The table lists the bulk modulus, density, transverse speed of sound and elastic constant C13 of 14 crystals of space group P3m1, which I calculated with PET-OMat-S in UPET.

| crystal | bulk modulus (GPa) | density (g/cm³) | transverse speed of sound (km/s) | C13 (GPa) |
|---|---|---|---|---|
| YAuSe2 | 28.9 | 6.577 | 1.23 | 24.0 |
| Cu2NCl | 59.5 | 4.936 | 2.06 | 24.0 |
| In4Au3Sn2 | 43.1 | 9.408 | 1.29 | 31.8 |
| MgCdSeS | 47.8 | 3.882 | 2.07 | 32.7 |
| Al4In2As3P3 | 65.5 | 3.785 | 3.01 | 36.0 |
| AlBP2 | 101.2 | 2.565 | 5.40 | 41.1 |
| CdAg2Au | 86.5 | 11.666 | 1.36 | 69.7 |
| Co10NiPd | 160.8 | 9.263 | 3.11 | 77.2 |
| Nb2CoCuSn2 | 127.4 | 8.760 | 2.48 | 94.0 |
| TiTaCo9W | 218.2 | 11.178 | 3.30 | 105.8 |
| CoNi2Cu | 187.2 | 9.014 | 2.89 | 108.8 |
| Hf2CrCN2 | 224.9 | 11.332 | 3.51 | 131.5 |
| W3MoN4 | 288.5 | 12.268 | 2.52 | 196.9 |
| WMoC | 278.6 | 12.786 | 3.30 | 198.6 |

The bulk modulus ranges from 28.9 GPa for YAuSe2 to 288.5 GPa for W3MoN4. Most crystals with a higher elastic constant C13 also have a higher bulk modulus. In4Au3Sn2 and Cu2NCl go against this. In4Au3Sn2 has the higher elastic constant C13 of the two (31.8 GPa against 24.0 GPa), but its bulk modulus of 43.1 GPa is lower than the 59.5 GPa of Cu2NCl. For the 3 crystals that contain tungsten, the bulk modulus averages 261.8 GPa, while the others average 103.0 GPa.